Crystals of space group P4/mmm: formation energy, mean nearest-neighbour distance and density

For 14 crystals of space group P4/mmm, we calculated the formation energy, mean nearest-neighbour distance and density with PET-OMat-S in UPET 0.3.1, and the results are gathered in the table below. The mean atomic mass follows from the formula and does not depend on the calculations.

```
crystal     formation energy (eV/atom)  mean nearest-neighbour distance (Å)  density (g/cm³)  mean atomic mass (u)
Li5MoP2N                        -0.514                                 2.16            3.044                  23.0
NbCrC2                          -0.083                                 2.17            6.776                  42.2
MnCr2Fe                          0.098                                 2.44            7.907                  53.7
Al4Ni2AgRh                      -0.548                                 2.58            6.692                  54.5
Ti3Ni2Mo                        -0.309                                 2.63            6.875                  59.5
ZrWN2                           -0.795                                 2.23           11.281                  75.8
CoNi9Pt2                        -0.043                                 2.51           11.579                  81.4
ZnCoPb2S4                       -0.244                                 2.40            5.411                  83.4
MnSn                             0.224                                 2.94            7.692                  86.8
CoPdRu2                          0.223                                 2.59           11.424                  91.9
Ti2TaRu4Mo                      -0.350                                 2.69           10.689                  97.1
TiTa                             0.124                                 2.79           10.558                 114.4
SnPbTeSe                        -0.386                                 3.17            6.941                 133.1
BiSb                             0.080                                 3.20            8.372                 165.4
```

BiSb has the largest mean nearest-neighbour distance of the table, 3.20 Å. At the other end is Li5MoP2N, with 2.16 Å. Crystals with a higher mean atomic mass mostly have a larger mean nearest-neighbour distance as well, although this is a tendency rather than a strict rule. Compare ZnCoPb2S4 with Al4Ni2AgRh. Although the mean atomic mass of ZnCoPb2S4 (83.4 u) is higher than that of Al4Ni2AgRh (54.5 u), the mean nearest-neighbour distance of ZnCoPb2S4 (2.40 Å) is smaller than that of Al4Ni2AgRh (2.58 Å).

We should keep in mind that these results do not show whether each crystal can be made. Some are known only from calculations.